**Crystals of space group Imm2: maximum zone-centre phonon frequency without LO shift, minimum optical phonon frequency and volume per atom**

Here are calculated maximum zone-centre phonon frequency without LO shift, minimum optical phonon frequency and volume per atom for 11 crystals of space group Imm2. The calculations were done with PET-MAD-S 1.6 in UPET 0.3.1.

```
crystal     max. phonon at Γ, no LO shift (cm⁻¹)  min. optical phonon at Γ (cm⁻¹)  volume per atom (Å³)
Au2SnTe3                                   171.0                               19                32.589
SiGe5                                      382.8                               81                22.397
SiGe2                                      400.1                               91                21.875
Ge9Sn                                      280.3                               55                24.159
Ge3Sn3N8                                   844.9                              113                11.579
Ga2InAsN2                                  557.4                               73                15.956
CuAuSn2                                    220.7                               41                20.851
SrCaSn2Se6                                 211.8                              −65                27.815
ZnCdHgTe3                                  173.7                               27                32.935
TaNbTeC                                    496.2                               78                16.555
TiNb2CN2                                   628.3                              125                10.630
```

I see a general tendency for a larger volume per atom to go with a lower maximum zone-centre phonon frequency without LO shift. One case against the trend: for SiGe5 the volume per atom is 22.397 Å³ and the maximum zone-centre phonon frequency without LO shift is 382.8 cm⁻¹, for CuAuSn2 the volume per atom is 20.851 Å³ and the maximum zone-centre phonon frequency without LO shift is 220.7 cm⁻¹. The larger volume per atom here comes with the higher maximum zone-centre phonon frequency without LO shift. Of all entries, ZnCdHgTe3 has the largest volume per atom, at 32.935 Å³, and TiNb2CN2 has the smallest, at 10.630 Å³. Mean volume per atom: 12.722 Å³ for the 3 crystals that contain nitrogen, 24.897 Å³ for all others. If you see a negative frequency in this table, read it as imaginary. It tells us that the structure is not stable in the form I computed.